The following table contains elastic constant C44, elastic constant C11, elastic constant C12 and Debye temperature for 15 crystals of space group Pm-3m. The values were calculated with UPET at the PET-OMAD-S level.

| crystal | C44 (GPa) | C11 (GPa) | C12 (GPa) | elastic Debye temperature (K) |
|---|---|---|---|---|
| NbV3C4 | 144.5 | 596 | 149.2 | 807.7 |
| Ta3AlC | 39.7 | 343 | 145.5 | 289.0 |
| AlIn3N4 | 144.4 | 296 | 136.8 | 563.6 |
| GaIn3N4 | 132.3 | 281 | 127.2 | 521.9 |
| Mg3ZnO4 | 135.3 | 289 | 114.6 | 788.6 |
| YRh3B | 69.6 | 338 | 112.2 | 409.0 |
| Sc3TiN4 | 183.5 | 486 | 108.0 | 941.3 |
| Zn3GaN | 14.0 | 109 | 92.1 | 185.1 |
| Lu3InN | 62.4 | 188 | 51.1 | 296.1 |
| Sc3SnC | 75.0 | 232 | 39.0 | 514.9 |
| Sc3InB | 39.5 | 157 | 34.2 | 401.1 |
| Sc3TlB | 40.7 | 160 | 31.2 | 352.3 |
| Ca3SbN | 53.7 | 132 | 24.6 | 435.4 |
| Sb | 18.4 | 145 | 20.4 | 226.5 |
| Sc3AlPb | 16.0 | 149 | 1.4 | 286.9 |

Crystals with a higher elastic constant C11 tend to have a higher elastic constant C12 as well. An exception is formed by Sc3TlB and Zn3GaN: the elastic constant C11 of Sc3TlB (160 GPa) is higher than that of Zn3GaN (109 GPa), yet its elastic constant C12 (31.2 GPa) is lower than that of Zn3GaN (92.1 GPa). The highest elastic constant C11 in the table is found for NbV3C4 (596 GPa), the lowest for Zn3GaN (109 GPa).